The maximum shift of a host atom and defect formation energy of 11 point defects in crystals that contain carbon were calculated with PBEsol, using Quantum ESPRESSO, and are collected in the table.

| crystal | crystal structure | defect | max. shift of a host atom (Å) | defect formation energy (eV) |
|---|---|---|---|---|
| Ti6CN5 | P2/m | Ti vacancy (site 3 of 4), cell of 23 atoms | 0.1 | 5.120 |
| V2AlC | P6_3/mmc | C-on-Al antisite, cell of 32 atoms | 0.1 | 4.243 |
| Zr3CN2 | P-3m1 | Zr vacancy (site 3 of 3), cell of 35 atoms | 0.1 | 3.967 |
| Nb6CN2 | P-3m1 | N vacancy, cell of 35 atoms | 0.0 | 3.682 |
| Zr2Ti2CN3 | R3m | N vacancy (next to 6 Ti), cell of 31 atoms | 0.1 | 2.680 |
| SiC | P6_3mc | F interstitial, cell of 33 atoms | 0.1 | 1.931 |
| Zr2Al4C5 | R-3m | C vacancy (next to 5 Al), cell of 32 atoms | 0.5 | 0.224 |
| Ti2TaNbC4 | R3m | Ta-on-Nb antisite, cell of 32 atoms | 0.0 | -0.151 |
| TaSi4C5 | P3m1 | O interstitial, cell of 41 atoms | 0.2 | -1.495 |
| Si7C | P-4m2 | Si-on-C antisite, cell of 32 atoms | 0.3 | -1.730 |
| Hf3TiC2N2 | R3m | N-on-C antisite (next to 3 Hf and 3 Ti), cell of 32 atoms | 0.0 | -1.859 |

Among the entries, the highest defect formation energy belongs to the Ti vacancy in Ti6CN5, at 5.120 eV, and the lowest to the N-on-C antisite in Hf3TiC2N2, at -1.859 eV. In this set, maximum shift of a host atom and defect formation energy do not appear to be related in any clear way. The mean defect formation energy is -0.431 eV among the 3 crystals that contain silicon and 2.238 eV among the remainder. Defect energies are for neutral defects, with atoms exchanged against the pure elements.